Here we compare 14 crystals of three elements by their mean nearest-neighbour distance and formation energy. Every value comes from a SevenNet-l3i5 calculation in SevenNet.

```
crystal           mean nearest-neighbour distance (Å)  formation energy (eV/atom)
ZrSeS (P2_13)                                  2.7562                     -1.1575
MnRuAs (P-62m)                                 2.5258                     -0.2321
Mo3AsP2 (R32)                                  2.4777                     -0.5177
ZnCrSi (C2)                                    2.4609                     -0.0104
NaAgO (P-43m)                                  2.4199                     -0.5708
Ni2PtSi6 (P-3m1)                               2.3517                     -0.3881
NaCdO2 (R-3m)                                  2.3420                     -0.9758
CoNi3Si8 (Pm-3m)                               2.3286                     -0.3979
ScGaN2 (R-3m)                                  2.1936                     -0.9745
Nb2CrN3 (P-6m2)                                2.1260                     -0.7171
HfNb3O8 (C2/m)                                 2.0646                     -2.6412
LiCuO (Cmcm)                                   1.8639                     -1.1031
Sc2Si2O7 (Fd-3m)                               1.8606                     -3.0705
LuBO3 (R-3c)                                   1.5577                     -3.1511
```

The largest mean nearest-neighbour distance belongs to ZrSeS (2.7562 Å) and the smallest to LuBO3 (1.5577 Å). Where the formation energy is higher, the mean nearest-neighbour distance tends to be larger too. The trend does not hold for CoNi3Si8 and ZrSeS. The formation energy of CoNi3Si8 (-0.3979 eV/atom) exceeds that of ZrSeS (-1.1575 eV/atom), while the mean nearest-neighbour distance of CoNi3Si8 (2.3286 Å) is smaller than the 2.7562 Å of ZrSeS.